Calculated values of maximum atomic spin moment and distance to the site's neighbours for 8 point defects in crystals that contain silver are given below. All runs used PBEsol in VASP.

| crystal | crystal structure | defect | max. spin moment of an atom (μB) | mean distance to neighbours (Å) |
|---|---|---|---|---|
| Ag2O | Cmme | Ni-doped, +1.6% biaxial strain in the (110) plane, cell of 24 atoms | 0.7 | 1.7752 |
| AlAgSiO4 | I-4 | B-doped, cell of 35 atoms | 0.1 | 1.4802 |
| Li2AgP | P6_3/mmc | Mn-doped, cell of 24 atoms | 3.4 | 2.6544 |
| K3Ag3As2 | R-3m | Si-doped, cell of 32 atoms | 0.1 | 2.4789 |
| Co2NiAg | P3m1 | 25% Cu | 1.7 | 2.5425 |
| CsAgO | I4/mmm | 25% Pb | 0.2 | 2.1974 |
| VAgSeO | Pmm2 | 25% N | 1.7 | 1.8258 |
| CrAgSe2 | R3m | Cu-doped, cell of 28 atoms | 2.9 | 2.4993 |

Si-doped K3Ag3As2 and Cu-doped CrAgSe2 had nearly the same distance to the site's neighbours (2.4789 Å and 2.4993 Å) but clearly different values of maximum atomic spin moment (0.1 μB and 2.9 μB). Crystals with a larger distance to the site's neighbours mostly had a larger maximum atomic spin moment as well. Against this tendency, the maximum atomic spin moment of Si-doped K3Ag3As2 (0.1 μB) was smaller than that of Ni-doped Ag2O (0.7 μB), even though Si-doped K3Ag3As2 had the larger distance to the site's neighbours (2.4789 Å against 1.7752 Å). For the 4 crystals that contain oxygen, the mean maximum atomic spin moment came to 0.7 μB. For the remaining crystals it came to 2.0 μB.